### Crystals of three elements compared by minimum direct gaps

The table lists the minimum direct gaps of 7 crystals of three elements, calculated with LDA in ABINIT. The crystal structures come from an earlier relaxation with PBEsol. Unlike the other columns, the mean atomic mass comes from the formula alone, not from the calculations.

```json
[
  {"crystal": "VFeP (half-Heusler)", "mean atomic mass (u)": 45.92, "minimum direct gap (eV)": 0.965},
  {"crystal": "Ba3In2O6 (I4/mmm)", "mean atomic mass (u)": 67.06, "minimum direct gap (eV)": 1.474},
  {"crystal": "TiPtGe (half-Heusler)", "mean atomic mass (u)": 105.19, "minimum direct gap (eV)": 1.783},
  {"crystal": "ScAuO2 (P6_3/mmc)", "mean atomic mass (u)": 68.48, "minimum direct gap (eV)": 1.883},
  {"crystal": "SrZrO3 (cubic perovskite)", "mean atomic mass (u)": 45.37, "minimum direct gap (eV)": 3.542},
  {"crystal": "MgSiN2 (I-42d)", "mean atomic mass (u)": 20.10, "minimum direct gap (eV)": 3.603},
  {"crystal": "AlB5N6 (P3m1)", "mean atomic mass (u)": 13.76, "minimum direct gap (eV)": 4.496}
]
```

Of all entries, AlB5N6 has the largest minimum direct gap, at 4.496 eV, and VFeP the smallest minimum direct gap, at 0.965 eV. In most cases, a crystal with a larger minimum direct gap shows a lower mean atomic mass. TiPtGe runs against this tendency: its minimum direct gap is larger than that of VFeP (1.783 eV against 0.965 eV), yet its mean atomic mass is higher (105.19 u against 45.92 u).